### Calculated density of states near the Fermi level, work function and surface energy for films that contain nickel

Below you'll find the density of states near the Fermi level, work function and surface energy of 12 films that contain nickel. Everything was calculated in GPAW at the PBE level.

| crystal | crystal structure | film | DOS within 0.2 eV of the Fermi level (states/eV per atom) | work function (eV) | surface energy (J/m²) |
|---|---|---|---|---|---|
| Ni3Si(111) | Cu3Au type | 6.1 Å | 1.05 | 4.9 | 1.85 |
| CoNiW2(110) | Pmmm | 10.9 Å | 0.93 | 5.1 | 2.61 |
| In2Ni3Bi2(001) | C2/m | 10.4 Å | 0.67 | 4.2 | 0.69 |
| CoNiSi2(010) | Pmn2_1 | 5.2 Å | 1.00 | 4.9 | 2.48 |
| Ga2Ni3Sb2(110) | C2/m | 10.9 Å | 0.48 | 4.4 | 0.99 |
| NiRu(10-10) | R-3m | 3.8 Å | 2.16 | 4.7 | 2.56 |
| Al2NiRh(110) | P4/mmm | 4.2 Å | 0.57 | 4.8 | 1.69 |
| Ni2Ge(100) | Pnma | 10.3 Å | 0.63 | 4.6 | 1.24 |
| MnNi(110) | P4/mmm | 8.2 Å | 0.69 | 4.6 | 1.79 |
| Al2Ni(010) | P2_1/m | 7.0 Å | 0.54 | 4.2 | 1.11 |
| NiPt(10-10) | R-3m | 6.3 Å | 1.66 | 5.3 | 1.91 |
| NiCu4(001) | C2/m | 5.4 Å | 0.55 | 4.5 | 1.53 |

- Of all the crystals listed, CoNiW2(110) comes out with the highest surface energy, 2.61 J/m², while In2Ni3Bi2(001) has the lowest, 0.69 J/m².
- Roughly speaking, crystals with a larger work function tend to have a higher surface energy too.
- Ni3Si(111) and NiRu(10-10) don't follow the trend. The work function of Ni3Si(111) is 4.9 eV, that of NiRu(10-10) 4.7 eV, yet Ni3Si(111) has the lower surface energy: 1.85 J/m² against 2.56 J/m².